# Table of minimum direct gap, elastic constant C12 and Debye temperature for crystals with the half-Heusler structure

This table gives 12 crystals with the half-Heusler structure with their minimum direct gap, elastic constant C12 and Debye temperature, calculated in VASP with r2SCAN.

| crystal | minimum direct gap (eV) | C12 (GPa) | elastic Debye temperature (K) |
|---|---|---|---|
| HfNiSi | 1.416 | 102 | 429.0 |
| VFeSb | 1.230 | 106 | 390.7 |
| TaFeSb | 1.717 | 105 | 374.9 |
| CaMgGe | 1.485 | 16 | 361.7 |
| HfNiSn | 1.390 | 76 | 356.3 |
| YNiSb | 1.308 | 45 | 350.9 |
| HfPdSi | 1.771 | 129 | 335.3 |
| LuNiSb | 1.292 | 53 | 322.1 |
| ScPdSb | 1.256 | 83 | 321.4 |
| ScPtSb | 1.043 | 91 | 304.2 |
| YNiBi | 0.872 | 41 | 290.4 |
| LuNiBi | 0.447 | 48 | 269.6 |

The largest minimum direct gap belongs to HfPdSi (1.771 eV), the smallest minimum direct gap to LuNiBi (0.447 eV). A larger minimum direct gap generally goes with a higher Debye temperature here, though not in every case. Compare HfPdSi and VFeSb. HfPdSi has a larger minimum direct gap (1.771 eV vs 1.230 eV), but its Debye temperature is lower: 335.3 K vs 390.7 K. For the 3 crystals that contain hafnium, mean minimum direct gap is 1.526 eV. For all others it is 1.183 eV.